# Mean nearest-neighbour distance and work function of sheets that contain bromine

The table holds mean nearest-neighbour distance and work function for 10 sheets that contain bromine. The values come from PBE+D3(BJ) calculations run in VASP 6.6.1.

```json
[
  {"crystal": "TiPBr", "form": "single layer", "mean nearest-neighbour distance (Å)": 2.48, "work function (eV)": 5.4},
  {"crystal": "ZrHfAs2Br2", "form": "single layer", "mean nearest-neighbour distance (Å)": 2.68, "work function (eV)": 4.9},
  {"crystal": "ZrTiAs2Br2", "form": "2 layers", "mean nearest-neighbour distance (Å)": 2.59, "work function (eV)": 4.9},
  {"crystal": "GaCBr", "form": "turned 180°, Br over Ga", "mean nearest-neighbour distance (Å)": 2.07, "work function (eV)": 5.5},
  {"crystal": "TiBrO", "form": "single layer", "mean nearest-neighbour distance (Å)": 2.18, "work function (eV)": 4.8},
  {"crystal": "LaBr2", "form": "single layer", "mean nearest-neighbour distance (Å)": 3.04, "work function (eV)": 4.0},
  {"crystal": "LaNdBr4", "form": "single layer", "mean nearest-neighbour distance (Å)": 3.14, "work function (eV)": 3.9},
  {"crystal": "TiBr3", "form": "single layer", "mean nearest-neighbour distance (Å)": 2.54, "work function (eV)": 5.0},
  {"crystal": "YCBr", "form": "single layer", "mean nearest-neighbour distance (Å)": 2.18, "work function (eV)": 4.5},
  {"crystal": "Nb3Br8", "form": "3 layers", "mean nearest-neighbour distance (Å)": 2.62, "work function (eV)": 4.4}
]
```

Mean nearest-neighbour distance and work function tend to move in opposite directions in this table. ZrHfAs2Br2 goes against this: its mean nearest-neighbour distance is larger than that of YCBr (2.68 Å against 2.18 Å), yet its work function is larger (4.9 eV against 4.5 eV). The 4 crystals that contain titanium have a mean work function of 5.0 eV, the others one of 4.5 eV.